Crystals of space group P4/mmm compared by volume per atom, density and formation energy

We calculated the volume per atom, density and formation energy of 7 crystals of space group P4/mmm with PBEsol. The calculations used VASP 6.6.1. The table gives the results. Unlike the other columns, the mean atomic mass needs no calculation. The formula gives it.

```
crystal    mean atomic mass (u)  volume per atom (Å³)  density (g/cm³)  formation energy (eV/atom)
CsRbSe                       99                44.763              3.7                     -1.0739
Sr2VMnO6                     38                11.015              5.7                     -2.6601
SrEuTi2O6                    43                11.746              6.1                     -3.2958
Ge2SnO3                      52                13.354              6.5                     -0.8265
GaFe3Co4                     59                11.101              8.8                     -0.1280
TaNiSi2                      74                13.161              9.3                     -0.3390
AuBi3                       206                30.087             11.4                      0.1582
```

- The highest formation energy in the table belongs to AuBi3 (0.1582 eV/atom). The lowest formation energy belongs to SrEuTi2O6 (-3.2958 eV/atom).
- The formation energy largely follows the density. Crystals with a higher density mostly show a higher formation energy.
- An exception is SrEuTi2O6. Its density of 6.1 g/cm³ is higher than the 3.7 g/cm³ of CsRbSe. Its formation energy of -3.2958 eV/atom is lower than the -1.0739 eV/atom of CsRbSe.